# Calculated gap between filled and empty levels and outward shift of the neighbours for point defects in crystals that contain titanium

We ran r2SCAN calculations in VASP 6.6.1 on 8 point defects in crystals that contain titanium, and the table shows the resulting gap between filled and empty levels and outward shift of the neighbours.

```
crystal	crystal structure	defect	gap between filled and empty levels (eV)	mean outward shift of neighbours (Å)
BaSr7Ti8O24	Pm-3m	O vacancy (site 2 of 2), cell of 39 atoms	0.000	0.08
TiSn3SeS7	Cm	Se-on-Sn antisite (next to 6 S), cell of 24 atoms	0.742	-0.04
ZrTi2Pb3O9	Pm	Pb vacancy (6-fold site), cell of 29 atoms	1.160	0.26
SrTiO3	cubic perovskite	Sr vacancy, cell of 39 atoms	0.000	0.08
HfTiO4	Pmc2_1	Ti-on-Hf antisite, cell of 24 atoms	3.111	-0.10
TiSiC2	P3m1	Ti-on-Si antisite (site 1 of 2), cell of 32 atoms	1.262	0.10
ZrHf2TiO8	Cmmm	O vacancy (next to 2 Hf and 1 Zr), cell of 23 atoms	0.375	-0.01
TiO2	I4_1/amd	O vacancy, cell of 29 atoms	0.000	0.06
```

We could not find any clear connection between the gap between filled and empty levels and the outward shift of the neighbours in these crystals. The outward shift of the neighbours ranges from -0.10 Å for the Ti-on-Hf antisite in HfTiO4 up to 0.26 Å for the Pb vacancy in ZrTi2Pb3O9.